### Volume per atom, band gap and shortest interatomic distance of crystals with the cubic perovskite structure

This page collects calculated volume per atom, band gap and shortest interatomic distance for 13 crystals with the cubic perovskite structure. The calculations used PBEsol in the unnamed plane-wave code.

| crystal | volume per atom (Å³) | band gap (eV) | shortest distance (Å) |
|---|---|---|---|
| CaVO3 | 10.58 | 0.0 | 1.88 |
| AlBiO3 | 10.58 | 1.5 | 1.88 |
| LaNiO3 | 10.81 | 0.0 | 1.89 |
| CrPbO3 | 11.21 | 0.0 | 1.91 |
| PbGeO3 | 11.33 | 0.0 | 1.92 |
| PbTiO3 | 12.04 | 1.6 | 1.96 |
| KNbO3 | 12.67 | 1.5 | 1.99 |
| KVF3 | 14.23 | 2.2 | 2.07 |
| RbMnF3 | 15.06 | 1.4 | 2.11 |
| YLuO3 | 15.07 | 0.6 | 2.11 |
| CaTiSe3 | 23.83 | 0.0 | 2.46 |
| CaSnS3 | 24.19 | 0.0 | 2.47 |
| KMnBr3 | 29.02 | 0.6 | 2.63 |

Among the entries, 8 contain oxygen. Their volume per atom averages 11.79 Å³, while the other crystals average 21.27 Å³. A larger shortest interatomic distance mostly goes with a larger volume per atom here.